Calculated change in volume per atom and maximum gap near the Fermi level for point defects in crystals that contain oxygen

Calculated values of the change in volume per atom and maximum gap near the Fermi level for 9 point defects in crystals that contain oxygen are collected in the table. The calculations used PBEsol in VASP 6.6.1.

```
crystal     crystal structure                                           defect  change in volume (%)  max. gap near the Fermi level (eV)
ZnCdSnO4                 Pmma                                         6.25% Cl                   3.5                                0.21
GaInO3                    R-3                                         12.5% Pb                   3.3                                1.08
MgZnO2                   P3m1                       In-doped, cell of 32 atoms                   2.8                                1.13
KTaO3        cubic perovskite                        N-doped, cell of 40 atoms                   0.6                                1.35
ScGa2InO6               P-3m1                       Zn-doped, cell of 30 atoms                   0.5                                1.97
LiGaO2                 Pna2_1                       Zn-doped, cell of 32 atoms                   2.3                                2.82
SrHfTiPbO6               Pmm2                                          8.33% F                   1.8                                2.83
HfO2                   Pca2_1                                           25% Nb                  -0.9                                3.01
La2O3                   P-3m1  5.56% F, −1% biaxial strain in the (0001) plane                   0.1                                3.55
```

On the whole, the change in volume per atom is smaller where the maximum gap near the Fermi level is larger. Against this tendency, Zn-doped LiGaO2 has a larger maximum gap near the Fermi level than N-doped KTaO3 (2.82 eV against 1.35 eV) and still a larger change in volume per atom (2.3 % against 0.6 %). ZnCdSnO4 with 6.25% Cl has the largest change in volume per atom in the table, 3.5 %, and HfO2 with 25% Nb the smallest, -0.9 %.